# Crystals of four elements: calculated density and volume per atom

Calculations with PBE+U in Quantum ESPRESSO supplied the density and volume per atom shown here for 8 crystals of four elements. Values of mean atomic mass follow from the formula alone.

| crystal | mean atomic mass (u) | density (g/cm³) | volume per atom (Å³) |
|---|---|---|---|
| Ga2InCuO4 (P-6m2) | 47.73 | 6.43 | 12.3 |
| SrTi2PbO6 (I4mm) | 48.65 | 6.37 | 12.7 |
| Sr2HfTiO6 (Fm-3m) | 49.76 | 6.24 | 13.2 |
| Sr2ZrTiO6 (Fm-3m) | 41.03 | 5.11 | 13.3 |
| ScInCu2O4 (C2/m) | 43.86 | 5.30 | 13.7 |
| Ba2TiSnO6 (Fm-3m) | 53.72 | 6.42 | 13.9 |
| Ba2HfTiO6 (Fm-3m) | 59.70 | 7.10 | 14.0 |
| Ca2Ti2SO5 (Amm2) | 28.79 | 3.31 | 14.5 |

No clear relation between volume per atom and density appears in this table. In g/cm³, density equals 1.6605 times the mean atomic mass in u divided by the volume per atom in Å³. At 14.5 Å³, the volume per atom of Ca2Ti2SO5 is the largest listed. Ga2InCuO4 sits at the other end with 12.3 Å³.